Calculated values of distance to the site's neighbours and change in volume per atom are given below for 16 point defects in crystals that contain oxygen. All calculations were performed with PET-OMAD-S in UPET.

```
crystal       crystal structure                                                                defect  mean distance to neighbours (Å)  change in volume (%)
Mg2ZnO3                   P-3m1  Sb-doped, +1.2% biaxial strain in the (0001) plane, cell of 24 atoms                             2.27                  4.17
BaTiO3                      R3m                                                                25% Si                             2.05                  2.98
MgZnO2                     C2/m                                             H-doped, cell of 36 atoms                             2.22                  1.41
WO3                      P4/nmm                                                              12.5% Ta                             1.94                  1.06
La2Zn2SbAsO2               P4mm                                            Cd-doped, cell of 32 atoms                             2.87                  0.95
GaInO3                      R32                                                                25% Ge                             1.97                  0.80
IrWO5                      Amm2                                            Nb-doped, cell of 28 atoms                             1.98                  0.68
CaCuO2                   P4/mmm                                            Ag-doped, cell of 32 atoms                             2.60                  0.34
CaHgSO                   P6_3mc   Y-doped, +1.6% biaxial strain in the (0001) plane, cell of 32 atoms                             2.20                  0.28
HfGeO4                     Cmmm                      6.25% F, −0.8% biaxial strain in the (010) plane                             2.09                  0.19
Mg4SiSnO8                 F-43m                                            Al-doped, cell of 28 atoms                             1.97                  0.07
Na2CaOF2                 P4/mmm                                            Ag-doped, cell of 24 atoms                             2.34                 -0.20
LaAlO3                     R-3c                                            Hf-doped, cell of 40 atoms                             2.58                 -0.26
RuBiO3                      R3c                                            Cd-doped, cell of 30 atoms                             2.46                 -0.69
ZrHf3O8                   I-42m                                                              16.7% Si                             1.69                 -1.13
AlGaO3                      R-3                                                                25% Si                             1.85                 -1.38
```

The change in volume per atom is largest for Sb-doped Mg2ZnO3 and smallest for AlGaO3 with 25% Si, with values of 4.17 % and -1.38 % respectively. No consistent tendency links the distance to the site's neighbours to the change in volume per atom among the listed crystals. Averaged over the 3 crystals that contain zinc, the change in volume per atom is 2.18 %. The remaining crystals average 0.21 %.